The minimum optical phonon frequency, volume per atom and shear modulus of 9 crystals that contain indium are given below. Each value is a calculated result. The calculations used PBEsol in Quantum ESPRESSO 7.5.

```
crystal               min. optical phonon at Γ (cm⁻¹)  volume per atom (Å³)  shear modulus (GPa)
In2Pd (antifluorite)                            131.5                 21.31                27.59
In2Se2S (Cm)                                     22.2                 27.49                12.57
GaIn2P3 (I-4m2)                                  62.3                 23.48                37.14
ScInCu2O4 (R-3m)                                 42.7                 13.00                41.85
Cs2RbInF6 (Fm-3m)                               −63.5                 20.89                10.87
Sc2AlInN4 (Cm)                                  149.1                 10.82               133.66
AlGaInN3 (Cm)                                   135.1                 12.33                88.19
GaInAg2O4 (P-3m1)                                29.7                 13.23                36.20
Sc3InO (Pm-3m)                                  153.3                 16.94                70.80
```

Crystals with a higher minimum optical phonon frequency mostly have a higher shear modulus as well. This is a tendency, not a strict rule. An exception: In2Pd has a minimum optical phonon frequency of 131.5 cm⁻¹, above the 42.7 cm⁻¹ of ScInCu2O4. Its shear modulus, 27.59 GPa, is lower than the 41.85 GPa of ScInCu2O4. The minimum optical phonon frequency ranges from −63.5 cm⁻¹ to 153.3 cm⁻¹. The low end is Cs2RbInF6. The high end is Sc3InO. A negative value in this table stands for an imaginary phonon frequency. An imaginary frequency means that the structure is not stable in this form.